## Calculated distance to the site's neighbours, change in volume per atom, density of states near the Fermi level and substitution energy for silver-doped crystals

The table below lists the distance to the site's neighbours, change in volume per atom, density of states near the Fermi level and substitution energy of 10 silver-doped crystals, calculated with PBE in VASP 6.6.1.

```
crystal   crystal structure                      defect  mean distance to neighbours (Å)  change in volume (%)  DOS within 0.4 eV of the Fermi level (states/eV per atom)  substitution energy (eV)
Mg4P2Se              P4/mmm  Ag-doped, cell of 28 atoms                             2.74                 0.831                                                       0.41                      1.42
PdSe2                  Pa-3  Ag-doped, cell of 24 atoms                             2.77                 1.858                                                       0.56                      0.59
GaCuTe2                R-3m  Ag-doped, cell of 28 atoms                             2.90                 1.346                                                       0.55                     -0.06
NaAu2           cubic Laves  Ag-doped, cell of 24 atoms                             2.80                 0.136                                                       0.26                      0.31
LuInCu2             Heusler  Ag-doped, cell of 32 atoms                             2.82                -0.356                                                       0.39                      0.72
Pt                      fcc  Ag-doped, cell of 27 atoms                             2.81                 0.283                                                       1.43                      0.12
LaRu2Si2             I4/mmm  Ag-doped, cell of 25 atoms                             2.54                 0.534                                                       0.49                      1.51
CaZn2Sb2              P-3m1  Ag-doped, cell of 30 atoms                             3.10                -1.576                                                       0.14                      2.81
YNi2            cubic Laves  Ag-doped, cell of 24 atoms                             2.64                 2.509                                                       0.70                      0.68
Al3NiCu                P3m1  Ag-doped, cell of 30 atoms                             2.68                 2.386                                                       0.22                      1.98
```

On the whole, the density of states near the Fermi level is lower where the substitution energy is higher. Ag-doped LaRu2Si2 and Ag-doped NaAu2 go against this tendency. The substitution energy is higher for Ag-doped LaRu2Si2 (1.51 eV) than for Ag-doped NaAu2 (0.31 eV), whereas the density of states near the Fermi level of Ag-doped LaRu2Si2, 0.49 states/eV per atom, is higher than that of Ag-doped NaAu2, 0.26 states/eV per atom. Of the crystals in the table, Ag-doped Pt has the highest density of states near the Fermi level (1.43 states/eV per atom) and Ag-doped CaZn2Sb2 the lowest density of states near the Fermi level (0.14 states/eV per atom).